For 13 crystals of space group Pm, the following table gives the volume per atom, formation energy and minimum direct gap as calculated with PBE+D3(BJ) in the unnamed code.

| crystal | volume per atom (Å³) | formation energy (eV/atom) | minimum direct gap (eV) |
|---|---|---|---|
| Bi3SbTe6 | 33.20 | -0.2026 | 0.187 |
| CrTeO6 | 14.47 | -1.0610 | 1.233 |
| WMoS4 | 17.31 | -0.9907 | 1.593 |
| WSeS | 18.64 | -0.7561 | 1.158 |
| Ga8Se5S3 | 23.49 | -0.6201 | 1.104 |
| Sb2Br3Cl3 | 33.12 | -0.8451 | 2.938 |
| Al3B5N8 | 10.07 | -0.7844 | 2.728 |
| Bi4Te3Se3 | 30.54 | -0.2676 | 0.686 |
| W4Te3Se5 | 21.63 | -0.3587 | 0.876 |
| Sn2SeS3 | 23.41 | -0.4940 | 0.807 |
| Bi2Sb2Te5S | 31.50 | -0.1989 | 0.376 |
| Mo4Se7S | 19.44 | -0.7203 | 1.055 |
| W4Se7S | 19.55 | -0.6086 | 1.089 |

No crystal here goes above the volume per atom of Bi3SbTe6, which is 33.20 Å³, or below that of Al3B5N8, which is 10.07 Å³. The volume per atom and the formation energy mostly go up together in this table: a larger volume per atom usually comes with a higher formation energy. Not every crystal fits, though. Sb2Br3Cl3 has a larger volume per atom than W4Te3Se5 (33.12 Å³ against 21.63 Å³), yet a lower formation energy (-0.8451 eV/atom against -0.3587 eV/atom). The volume per atom of Bi3SbTe6, 33.20 Å³, is very close to that of Sb2Br3Cl3, 33.12 Å³. Their formation energy is not: -0.2026 eV/atom for Bi3SbTe6 and -0.8451 eV/atom for Sb2Br3Cl3.